Computed density of states near the Fermi level and work function of selected single layers

The density of states near the Fermi level and work function in this table were calculated for 12 single layers with PBE+rVV10L. The calculations were run in VASP 6.6.1. All structures used here had first been relaxed with PBE+D3(BJ).

| crystal | DOS within 0.2 eV of the Fermi level (states/eV per atom) | work function (eV) |
|---|---|---|
| AgF2 | 0.9 | 7.19 |
| TaS2 | 0.7 | 5.93 |
| NbMoSe4 | 0.7 | 5.50 |
| VWS4 | 0.5 | 5.86 |
| NbWS4 | 0.5 | 5.90 |
| TaWS4 | 0.4 | 5.83 |
| HgSiSeC | 0.4 | 4.08 |
| TaGaTe4 | 0.4 | 4.81 |
| ZrTe2 | 0.3 | 4.88 |
| TiSe2 | 0.3 | 5.31 |
| YCI | 0.3 | 4.40 |
| MoTe2 | 0.3 | 4.49 |

Taken as a whole, the table shows a tendency for the work function to be larger in crystals whose density of states near the Fermi level is higher. For HgSiSeC (density of states near the Fermi level 0.4 states/eV per atom, work function 4.08 eV) and ZrTe2 (density of states near the Fermi level 0.3 states/eV per atom, work function 4.88 eV), the tendency fails: the higher density of states near the Fermi level belongs to HgSiSeC, yet its work function is smaller. Averaged over the 3 crystals that contain tellurium, the work function is 4.73 eV, compared with 5.56 eV for the rest.